### Crystals that contain zirconium and their calculated densities of states near the Fermi level

Calculations with PW91 in FLEUR give the densities of states near the Fermi level for the 10 crystals that contain zirconium in the table below. The crystal structures used here had been relaxed beforehand with PBE. The mean atomic mass is not a result of the calculations. It follows directly from the formula of each crystal.

| crystal | structure | DOS within 0.2 eV of the Fermi level (states/eV per atom) | mean atomic mass (u) |
|---|---|---|---|
| ZrNbN2 | P4/mmm | 0.465 | 53.04 |
| Zr2TiC3 | P-3m1 | 0.153 | 44.39 |
| ZrNi2 | cubic Laves | 1.047 | 69.54 |
| ZrWS2 | Pmm2 | 0.546 | 84.80 |
| Zr2HfTiN4 | Pmm2 | 0.374 | 58.10 |
| ZrFeP | P-62m | 0.509 | 59.35 |
| ZrSiH3 | Cmcm | 0.165 | 24.47 |
| ZrGeH3 | Cmcm | 0.147 | 33.38 |
| MgZr4GeC2 | P-6m2 | 0.580 | 60.73 |
| ZrIr3 | Cu3Au type | 0.710 | 166.97 |

As a rule of thumb, a higher mean atomic mass goes with a higher density of states near the Fermi level in this table, with some exceptions. Zr2TiC3 and ZrSiH3 go against the tendency. Although the mean atomic mass of Zr2TiC3 is higher (44.39 u versus 24.47 u), its density of states near the Fermi level is lower than that of ZrSiH3 (0.153 states/eV per atom versus 0.165 states/eV per atom). Of all the crystals in the table, ZrNi2 has the highest density of states near the Fermi level, 1.047 states/eV per atom, and ZrGeH3 the lowest, 0.147 states/eV per atom.